Calculated ionisation energy, surface energy and minimum direct gap for films that contain titanium

All values in the following table come from PBEsol calculations in Quantum ESPRESSO 7.5 and give the ionisation energy, surface energy and minimum direct gap of 10 films that contain titanium.

| crystal | crystal structure | film | ionisation energy (eV) | surface energy (J/m²) | minimum direct gap (eV) |
|---|---|---|---|---|---|
| Li2TiO3(010) | Immm | 7.9 Å | 6.06 | 0.6 | 3.159 |
| Cs2TiBr2Cl4(110) | Imm2 | 12.0 Å | 6.16 | 0.1 | 1.820 |
| Ti3Zn2O8(0001) | R-3m | 14.1 Å | 6.61 | 0.3 | 2.419 |
| MgHfTiO5(001) | C2/m | 10.1 Å | 5.67 | 1.8 | 2.103 |
| CsRbTiF6(11-20) | P3m1 | 9.1 Å | 7.92 | 0.3 | 4.432 |
| TiTl2F6(11-20) | P-3m1 | 8.8 Å | 7.70 | 0.2 | 3.717 |
| TiAlN2(11-20) | P3m1 | 6.3 Å | 3.55 | 1.8 | 0.438 |
| ZrTiO4(100) | Pmma | 5.8 Å | 6.45 | 0.8 | 2.588 |
| TiSiGeC(11-20) | P3m1 | 3.6 Å | 3.52 | 1.2 | 0.239 |
| BaSrTiO4(100) | I4mm | 3.9 Å | 4.08 | 0.7 | 3.005 |

- The largest minimum direct gap in the table belongs to CsRbTiF6(11-20) (4.432 eV), and the smallest to TiSiGeC(11-20) (0.239 eV).
- There is a general tendency for the minimum direct gap to be larger in crystals whose ionisation energy is higher, with some exceptions.
- Cs2TiBr2Cl4(110) and BaSrTiO4(100) break the pattern: Cs2TiBr2Cl4(110) has the higher ionisation energy of the two (6.16 eV versus 4.08 eV), and still its minimum direct gap (1.820 eV) is smaller than that of BaSrTiO4(100) (3.005 eV).
- The same happens with Ti3Zn2O8(0001) and Li2TiO3(010): although the ionisation energy of Ti3Zn2O8(0001) is higher (6.61 eV compared with 6.06 eV), the minimum direct gap of Ti3Zn2O8(0001) is smaller, at 2.419 eV against 3.159 eV for Li2TiO3(010).